Below are calculated values of lattice parameter a, product of resistivity and mean free path and Drude plasma energy for 12 crystals of space group Fd-3m. All calculations used PBEsol in the unnamed code.

| crystal | a (Å) | resistivity × mean free path (×10⁻¹⁶ Ω m²) | Drude plasma energy (eV) |
|---|---|---|---|
| TiW | 6.31 | 4.5 | 7.2 |
| VW | 6.12 | 5.8 | 7.4 |
| ZnCd | 6.61 | 6.3 | 11.0 |
| TaW | 6.41 | 6.3 | 8.1 |
| WMo | 6.29 | 7.5 | 7.7 |
| LiZn | 6.06 | 8.4 | 7.9 |
| LiCd | 6.61 | 10.0 | 7.4 |
| ScZn | 6.60 | 12.9 | 3.3 |
| NaPd | 6.54 | 14.8 | 4.3 |
| NaAu | 6.76 | 15.5 | 5.3 |
| NaIn | 7.31 | 29.0 | 3.7 |
| LiAl | 6.32 | 31.0 | 3.1 |

The Drude plasma energy ranges from 3.1 eV for LiAl to 11.0 eV for ZnCd. As a rule, the product of resistivity and mean free path is smaller for the crystals whose Drude plasma energy is higher. The tendency does not hold for LiZn and TiW. Although LiZn has the higher Drude plasma energy, 7.9 eV against 7.2 eV, its product of resistivity and mean free path of 8.4 ×10⁻¹⁶ Ω m² is larger than the 4.5 ×10⁻¹⁶ Ω m² of TiW.